The following table summarises the density of states near the Fermi level, surface energy and work function of 11 films that contain oxygen, each calculated with LDA as implemented in Quantum ESPRESSO.

```
crystal         crystal structure    film  DOS within 0.2 eV of the Fermi level (states/eV per atom)  surface energy (J/m²)  work function (eV)
SrLaCuO4(100)                I4mm   7.6 Å                                                       0.26                    1.2                 4.1
VO2(100)                 P4_2/mnm   4.5 Å                                                       0.97                    1.2                 5.6
TiO(10-10)                  P-62m  11.4 Å                                                       0.58                    2.4                 3.9
CdNiO2(11-20)                P3m1   6.5 Å                                                       0.48                    0.7                 5.0
Li2CuO2(010)                 Immm   5.4 Å                                                       0.21                    0.8                 3.5
TiNbO4(010)                  Cmmm  10.0 Å                                                       0.59                    0.8                 4.4
IrWO4(010)                   Cmmm   6.6 Å                                                       0.80                    1.5                 5.8
NbWO4(100)                   Cmmm   6.9 Å                                                       0.73                    1.7                 5.4
V2CO(11-20)                  R-3m   5.8 Å                                                       0.71                    2.8                 4.2
CoHgPd2O4(100)               C2/m  11.8 Å                                                       0.52                    2.0                 4.5
LiInO(110)                 P4/mmm   8.3 Å                                                       0.15                    0.6                 4.3
```

At the two ends of the range in density of states near the Fermi level are VO2(100), with 0.97 states/eV per atom, and LiInO(110), with 0.15 states/eV per atom. In most cases, a higher density of states near the Fermi level goes together with a larger work function. A comparison of V2CO(11-20) with CdNiO2(11-20) runs against this tendency: V2CO(11-20) has a higher density of states near the Fermi level (0.71 states/eV per atom against 0.48 states/eV per atom), and yet its work function, 4.2 eV, is smaller than the 5.0 eV of CdNiO2(11-20). TiO(10-10) and LiInO(110) are likewise an exception, since TiO(10-10) has the higher density of states near the Fermi level, 0.58 states/eV per atom compared with 0.15 states/eV per atom, but a work function that is smaller: 3.9 eV compared with 4.3 eV.